## Calculated change in volume per atom and distance to the site's neighbours for point defects in crystals that contain aluminium

The table below lists 9 point defects in crystals that contain aluminium with their change in volume per atom and distance to the site's neighbours, all calculated with PBE in GPAW 26.7.0.

| crystal | crystal structure | defect | change in volume (%) | mean distance to neighbours (Å) |
|---|---|---|---|---|
| Al2CO | Ima2 | Se-doped, cell of 32 atoms | 5.600 | 2.36 |
| AlGa | R-3m | 12.5% Sn | 3.723 | 3.00 |
| Al2O3 | R-3 | 6.25% Ge | 3.040 | 2.07 |
| AlNiCuAg | F-43m | Pb-doped, cell of 32 atoms | 2.798 | 2.75 |
| AlInAs2 | R3m | Pb-doped, −1.2% biaxial strain in the (0001) plane, cell of 28 atoms | 1.351 | 2.76 |
| AlGa5In2 | Fmmm | 5% Hg | 1.233 | 3.10 |
| AlIn2AsP2 | P3m1 | Si-doped, cell of 24 atoms | 0.627 | 2.50 |
| AlCu | WC type | Ge-doped, cell of 36 atoms | 0.614 | 2.73 |
| Ta6AlSiC4 | P-6m2 | As-doped, cell of 48 atoms | 0.245 | 2.68 |

In this table, the distance to the site's neighbours and the change in volume per atom show no clear relation to each other. For the distance to the site's neighbours, the two extremes are AlGa5In2 with 5% Hg, at 3.10 Å, and Al2O3 with 6.25% Ge, at 2.07 Å. Pb-doped AlNiCuAg and Ge-doped AlCu have nearly the same distance to the site's neighbours (2.75 Å and 2.73 Å), yet their values of change in volume per atom differ clearly: 2.798 % against 0.614 %.